Calculated electron affinity and minimum direct gap for films that contain oxygen

We look at 10 films that contain oxygen in this table. The electron affinity and minimum direct gap were calculated with PBEsol, using VASP.

| crystal | crystal structure | film | electron affinity (eV) | minimum direct gap (eV) |
|---|---|---|---|---|
| CdO(11-20) | wurtzite | 7.2 Å | 5.3 | 0.76 |
| TiO2(100) | Pbcn | 4.5 Å | 4.8 | 3.12 |
| NbAlO4(100) | C2/m | 11.6 Å | 4.4 | 3.39 |
| Ge2N2O(010) | Cc | 5.4 Å | 4.3 | 2.68 |
| SnPbOF2(100) | Pmmn | 15.9 Å | 3.6 | 2.38 |
| Zr2N2O(001) | Pnma | 4.2 Å | 3.3 | 1.13 |
| MgZnO2(001) | – | 11 Å, Zn at the surface | 3.1 | 2.81 |
| ScAlO3(001) | Pnma | 7.4 Å | 2.8 | 3.72 |
| Ba2LaTaO6(010) | C2/m | 12.1 Å | 2.5 | 2.49 |
| LaCuSeO(100) | P4/nmm | 6.0 Å | 2.4 | 1.05 |

Knowing the minimum direct gap of a crystal in this table does not tell you much about its electron affinity. CdO(11-20) has the largest electron affinity in the table, at 5.3 eV. LaCuSeO(100) has the smallest electron affinity, at 2.4 eV.